Minimum direct gap and surface energy across films with (010) faces

Below are the minimum direct gap and surface energy of 7 films with (010) faces, all computed with r2SCAN using the unnamed plane-wave code.

| crystal | crystal structure | film | minimum direct gap (eV) | surface energy (J/m²) |
|---|---|---|---|---|
| Ga2O3(010) | Pbcn | 7.5 Å | 1.5 | 1.7 |
| La5As4P(010) | Immm | 6.1 Å | 0.4 | 0.6 |
| Mg2TaN3(010) | C2/m | 9.2 Å | 0.9 | 3.3 |
| SnSiO4(010) | Cmmm | 9.8 Å | 2.1 | 1.5 |
| Mg3Zn2O5(010) | Immm | 8.6 Å | 3.1 | 1.0 |
| YS2(010) | C2/m | 4.3 Å | 2.5 | 0.7 |
| ZrGeO4(010) | Cmmm | 10.0 Å | 1.3 | 1.4 |

The minimum direct gap says little about the surface energy in this set of crystals. At 3.3 J/m², the surface energy of Mg2TaN3(010) is the highest in the table. At 0.6 J/m², that of La5As4P(010) is the lowest.